# Crystals of space group Pm: calculated band gaps

Below we give the band gaps for 6 crystals of space group Pm, as calculated with r2SCAN+rVV10 in the unnamed plane-wave code. All calculations use structures that we first relax with PBE+D3(BJ). The mean atomic mass column reflects the composition only and is not a result of the calculations.

```
crystal    mean atomic mass (u)  band gap (eV)
Sn4TeSeS6                 72.81            0.0
V2W2SeS7                  64.41            0.0
Al8Se5S3                  44.18            1.5
CrMoS6                    42.54            0.2
CrMoSe6                   77.72            0.0
CrMoO6                    30.49            2.3
```

The band gap and the mean atomic mass run in opposite directions: where the band gap is larger, the mean atomic mass is usually lower. One exception is Al8Se5S3: its band gap is larger than that of CrMoS6 (1.5 eV against 0.2 eV), yet its mean atomic mass is higher (44.18 u against 42.54 u). In the series CrMoO6 2.3 eV, CrMoS6 0.2 eV, CrMoSe6 0.0 eV, one element moves down its group of the periodic table, and the band gap decreases with every step.